# Crystals of space group P2_1 that contain antimony: lattice parameter a and lattice parameter b from calculation

For 15 crystals of space group P2_1 that contain antimony, the lattice parameter a and lattice parameter b were calculated with PBEsol in VASP 6.6.1, and the table gathers the results. Whether every crystal here can actually be made is a question these calculations cannot answer, and some are known only on paper.

```
crystal       a (Å)  b (Å)
Pd2Sb2TeSe    6.425  6.432
Al2GaInSbAs3  5.896  5.886
Fe2SbAsS2     5.823  5.732
InCo2Sb       4.936  4.923
Co2SbAsSe2    5.808  5.811
Co2SbAsS2     5.631  5.635
Pt2Sb2PCl     6.284  6.121
Pd2Sb2PBr     6.298  6.247
RhIrSb2Se2    6.176  6.176
InNi2Sb       4.928  5.095
Pd2Sb2PI      6.378  6.343
Pt2SbN3       5.850  4.986
Ir2SbAsS2     5.908  5.908
Ni2Sb2PCl     5.976  5.864
Pd2Sb2PCl     6.254  6.170
```

In most rows, lattice parameter b and lattice parameter a move together: a larger lattice parameter b usually comes with a larger lattice parameter a. Co2SbAsSe2 and Pt2SbN3 do not fit the pattern. The lattice parameter b of Co2SbAsSe2, 5.811 Å, is larger than that of Pt2SbN3, 4.986 Å, but its lattice parameter a is smaller: 5.808 Å versus 5.850 Å. The same holds for RhIrSb2Se2 compared with Pt2Sb2PCl. Although RhIrSb2Se2 has a larger lattice parameter b (6.176 Å versus 6.121 Å), its lattice parameter a of 6.176 Å is smaller than the value of 6.284 Å for Pt2Sb2PCl. InNi2Sb has the smallest lattice parameter a in the set, 4.928 Å, while that of Pd2Sb2TeSe is the largest, at 6.425 Å.